## Calculated volume per atom, shear modulus, band gap and formation energy for crystals of four elements

Each of the 6 crystals of four elements in the table was calculated with revPBE in SIESTA, and the table gives the resulting volume per atom, shear modulus, band gap and formation energy.

| crystal | volume per atom (Å³) | shear modulus (GPa) | band gap (eV) | formation energy (eV/atom) |
|---|---|---|---|---|
| ScAlAg2O4 (P-3m1) | 13.1 | 41 | 1.5 | -1.9785 |
| In8CoCuPd2 (P422) | 21.2 | 22 | 0.0 | -0.1408 |
| LaMgAlAu (F-43m) | 23.7 | 18 | 0.0 | -0.4709 |
| MgCdSeS (Pmm2) | 27.5 | 17 | 1.7 | -0.9857 |
| GaInCdSe4 (I-4) | 29.8 | 15 | 1.2 | -0.6422 |
| CaCdSeS (Pmm2) | 31.7 | 8 | 1.8 | -1.2543 |

There is no exception here: the ordering by shear modulus is the ordering by volume per atom turned around. The 3 crystals that contain cadmium have a mean shear modulus of 13 GPa, compared with 27 GPa for the others. The shear modulus ranges from 8 GPa for CaCdSeS to 41 GPa for ScAlAg2O4.